For 10 crystals of space group Cm that contain oxygen, the band gap on the k-point mesh and formation energy below were computed with PBE+U using VASP 6.6.1. Gaps under 0.1 eV are given as zero.

```json
[
  {"crystal": "Li4Ti5Ni3O16", "gap on the k-point mesh (eV)": 0.3, "formation energy (eV/atom)": -2.65},
  {"crystal": "Na2V6O15", "gap on the k-point mesh (eV)": 0.4, "formation energy (eV/atom)": -2.35},
  {"crystal": "NbV3O8", "gap on the k-point mesh (eV)": 0.5, "formation energy (eV/atom)": -2.64},
  {"crystal": "PrEu4B3O10", "gap on the k-point mesh (eV)": 1.5, "formation energy (eV/atom)": -3.28},
  {"crystal": "CsTiCoO4", "gap on the k-point mesh (eV)": 1.5, "formation energy (eV/atom)": -2.43},
  {"crystal": "Cs5KFe2O5", "gap on the k-point mesh (eV)": 1.8, "formation energy (eV/atom)": -1.43},
  {"crystal": "Rb3Ti7FeO17", "gap on the k-point mesh (eV)": 2.1, "formation energy (eV/atom)": -3.14},
  {"crystal": "NaTi3FeO8", "gap on the k-point mesh (eV)": 2.5, "formation energy (eV/atom)": -3.01},
  {"crystal": "Fe5B3O9F", "gap on the k-point mesh (eV)": 2.6, "formation energy (eV/atom)": -2.17},
  {"crystal": "Ta2NiPb3O9", "gap on the k-point mesh (eV)": 2.8, "formation energy (eV/atom)": -2.35}
]
```

At the extremes of band gap on the k-point mesh stand Ta2NiPb3O9 with 2.8 eV and Li4Ti5Ni3O16 with 0.3 eV. These data show no clear trend of band gap on the k-point mesh with formation energy.